### Comparing lattice parameter a and density of states near the Fermi level in crystals of space group P-6m2 that contain oxygen

Using SIESTA with optB88-vdW, the lattice parameter a and density of states near the Fermi level were calculated for 7 crystals of space group P-6m2 that contain oxygen. The table below shows what came out. The mean atomic mass in the table comes from the formula of each crystal, not from the calculations.

| crystal | a (Å) | mean atomic mass (u) | DOS within 0.2 eV of the Fermi level (states/eV per atom) |
|---|---|---|---|
| Ga2NiSnO6 | 3.42 | 41.3 | 0.127 |
| Nb4P2O | 3.52 | 64.2 | 0.487 |
| Co2SeSO | 3.23 | 49.0 | 0.902 |
| Ga2SeSO | 3.47 | 53.3 | 0.141 |
| Ni2SeSO | 3.29 | 48.9 | 0.786 |
| In2NiSnO6 | 3.57 | 50.3 | 0.138 |
| Ti2SeSO | 3.40 | 44.6 | 0.709 |

As a rule, crystals with a higher density of states near the Fermi level have a smaller lattice parameter a, though the rule does not hold in every case. One exception is given by Nb4P2O and Ga2NiSnO6, with values of density of states near the Fermi level of 0.487 states/eV per atom and 0.127 states/eV per atom and values of lattice parameter a of 3.52 Å and 3.42 Å. Here the crystal with the higher density of states near the Fermi level, Nb4P2O, has the larger lattice parameter a. Among these crystals, the density of states near the Fermi level is highest for Co2SeSO, where it reaches 0.902 states/eV per atom. It is lowest for Ga2NiSnO6, at 0.127 states/eV per atom. We can split the table into two groups. The 4 crystals that contain sulfur have an average density of states near the Fermi level of 0.634 states/eV per atom, and the other crystals average 0.251 states/eV per atom.